### Results for point defects in crystals that contain gallium: change in volume per atom and distance to the site's neighbours

For 12 point defects in crystals that contain gallium, the change in volume per atom and distance to the site's neighbours were calculated with GFN1-xTB, using tblite 0.8.0, and the results are collected in the table.

| crystal | crystal structure | defect | change in volume (%) | mean distance to neighbours (Å) |
|---|---|---|---|---|
| AlGa5As6 | R3 | C-doped, cell of 24 atoms | −4.912 | 2.1159 |
| Ga5InBAs7 | R3m | 5% Be | −1.587 | 2.2942 |
| Al3Ga4As7 | R3m | P-doped, cell of 42 atoms | −0.375 | 2.4408 |
| GaIn4P5 | R3m | Zn-doped, cell of 30 atoms | −0.368 | 2.5085 |
| Ga4SbAsP2 | P3m1 | Se-doped, cell of 32 atoms | 0.243 | 2.5868 |
| GaP | I-4m2 | Ge-doped, +1.2% biaxial strain in the (001) plane, cell of 32 atoms | 0.797 | 2.4358 |
| Al3Ga5As8 | P3m1 | Ge-doped, cell of 48 atoms | 0.962 | 2.5494 |
| GaIn3P4 | R3m | Pb-doped, cell of 32 atoms | 1.283 | 2.6247 |
| AlGa2As3 | Imm2 | Sn-doped, +0.75% biaxial strain in the (001) plane, cell of 30 atoms | 1.513 | 2.6008 |
| AlGaInP3 | P3m1 | Cd-doped, cell of 36 atoms | 1.618 | 2.7320 |
| GaInP2 | P3m1 | 16.7% Cd | 2.330 | 2.6829 |
| Al5GaAs6 | Pmm2 | Sn-doped, cell of 24 atoms | 2.422 | 2.5861 |

The largest distance to the site's neighbours in this set belongs to Cd-doped AlGaInP3 (2.7320 Å) and the smallest to C-doped AlGa5As6 (2.1159 Å). Crystals with a larger change in volume per atom tend to have a larger distance to the site's neighbours as well. The tendency does not hold for Sn-doped Al5GaAs6 compared with Pb-doped GaIn3P4. With 2.422 % its change in volume per atom is larger than the 1.283 % of Pb-doped GaIn3P4, while its distance to the site's neighbours of 2.5861 Å is smaller than 2.6247 Å. Likewise, the change in volume per atom of Ge-doped GaP is larger than that of Zn-doped GaIn4P5, with 0.797 % against −0.368 %, while the distance to the site's neighbours of Ge-doped GaP is smaller, at 2.4358 Å against 2.5085 Å. For the 6 crystals that contain phosphorus, the distance to the site's neighbours averages 2.5951 Å. The others average 2.4312 Å.